The table lists 10 crystals of three elements with their Poisson's ratio, band gap and transverse speed of sound. We calculated these values with r2SCAN, using VASP.

| crystal | structure | Poisson's ratio | band gap (eV) | transverse speed of sound (km/s) |
|---|---|---|---|---|
| Zr2CN | Pmmm | 0.205 | 0.00 | 5.11 |
| WS2O | P4/mmm | 0.291 | 0.00 | 3.57 |
| Sn4TeSe3 | Cmmm | 0.248 | 0.00 | 2.24 |
| ZrV3C4 | Pm-3m | 0.215 | 0.00 | 5.69 |
| GaAuTe2 | I-42d | 0.324 | 0.00 | 1.73 |
| YSc4N5 | I4/m | 0.193 | 0.43 | 5.76 |
| Sc3GaN4 | P4/mmm | 0.205 | 0.64 | 5.61 |
| Sc2InN3 | I4/mmm | 0.224 | 0.95 | 4.88 |
| InTlSe2 | I4/mcm | 0.285 | 1.04 | 1.43 |
| Ga6AsN5 | P31m | 0.258 | 1.40 | 3.92 |

The transverse speed of sound spans from 1.43 km/s for InTlSe2 to 5.76 km/s for YSc4N5. We observe an inverse trend between the transverse speed of sound and the Poisson's ratio. Exceptions may occur. Compare ZrV3C4 with Zr2CN. The transverse speed of sound is higher for ZrV3C4 (5.69 km/s against 5.11 km/s). The Poisson's ratio is higher for ZrV3C4 (0.215 against 0.205). Averaged over the 5 crystals that contain nitrogen, the transverse speed of sound is 5.06 km/s. The other crystals give a mean of 2.93 km/s.